Below are the distance to the site's neighbours, maximum atomic spin moment and substitution energy of 11 lead-doped crystals. They were calculated, not measured. The method was PBE, and the program was VASP.

| crystal | crystal structure | defect | mean distance to neighbours (Å) | max. spin moment of an atom (μB) | substitution energy (eV) |
|---|---|---|---|---|---|
| AlFeBi2O6 | R3 | Pb-doped, cell of 30 atoms | 2.5680 | 3.9 | 0.967 |
| MnPtSb | half-Heusler | Pb-doped, cell of 24 atoms | 2.7762 | 3.9 | 0.885 |
| Al2O3 | R-3c | Pb-doped, cell of 40 atoms | 2.2623 | 0.3 | 8.447 |
| AlBN2 | P3m1 | Pb-doped, cell of 36 atoms | 2.1402 | 0.3 | 8.828 |
| AlGaO3 | R-3 | Pb-doped, cell of 40 atoms | 2.2749 | 0.2 | 7.800 |
| Al2GaInO6 | R3 | Pb-doped, cell of 40 atoms | 2.3374 | 0.2 | 6.787 |
| In2Ge2O7 | C2/m | Pb-doped, cell of 33 atoms | 2.4036 | 0.2 | 1.816 |
| ScAl3N4 | Pmm2 | Pb-doped, cell of 32 atoms | 2.2763 | 0.2 | 5.942 |
| Ti2InFe4As | R-3m | Pb-doped, cell of 32 atoms | 2.7984 | 0.2 | 1.206 |
| InBN2 | P-4m2 | Pb-doped, cell of 32 atoms | 2.2585 | 0.1 | 2.766 |
| GaP | zinc blende | Pb-doped, cell of 32 atoms | 2.6770 | 0.1 | 2.331 |

- Where the substitution energy is higher, the distance to the site's neighbours is mostly smaller.
- Compare Pb-doped AlGaO3 with Pb-doped InBN2. Pb-doped AlGaO3 has the higher substitution energy of the two, 7.800 eV against 2.766 eV. Its distance to the site's neighbours is still larger, 2.2749 Å against 2.2585 Å. This pair is an exception.
- Pb-doped Ti2InFe4As has the largest distance to the site's neighbours of the table, 2.7984 Å. Pb-doped AlBN2 has the smallest, 2.1402 Å.

Each defect is neutral. Its energy counts exchanged atoms against the pure elements.